Calculated defect formation energy, maximum shift of a host atom and density of states near the Fermi level for point defects in crystals that contain selenium

We calculated defect formation energy, maximum shift of a host atom and density of states near the Fermi level for 6 point defects in crystals that contain selenium. The runs used r2SCAN+rVV10 in VASP. Results are in the table.

| crystal | crystal structure | defect | defect formation energy (eV) | max. shift of a host atom (Å) | DOS within 0.4 eV of the Fermi level (states/eV per atom) |
|---|---|---|---|---|---|
| PtTeSe | P3m1 | Te vacancy, cell of 26 atoms | 2.28 | 0.12 | 0.37 |
| ZrTiSe2S2 | P-3m1 | O interstitial, cell of 25 atoms | 1.20 | 1.09 | 0.34 |
| HfMoTeSe3 | P3m1 | Te-on-Hf antisite, cell of 24 atoms | 3.88 | 0.24 | 0.27 |
| TaMoTe2Se2 | P3m1 | H interstitial, cell of 25 atoms | −0.90 | 0.08 | 0.26 |
| Nb2WMoSe8 | Pmm2 | Nb vacancy (site 2 of 2), cell of 23 atoms | 4.47 | 0.08 | 0.26 |
| PtSnSe4 | P2/m | Pt-on-Se antisite (next to 2 Pt and 1 Sn), cell of 24 atoms | 1.53 | 0.27 | 0.05 |

The defect formation energy does not follow the maximum shift of a host atom in any clear way in this set. Grouped by whether they contain molybdenum: mean maximum shift of a host atom is 0.13 Å for the 3 that do and 0.49 Å for those that do not. All defects are neutral. Energies refer to exchange of atoms with the pure elements.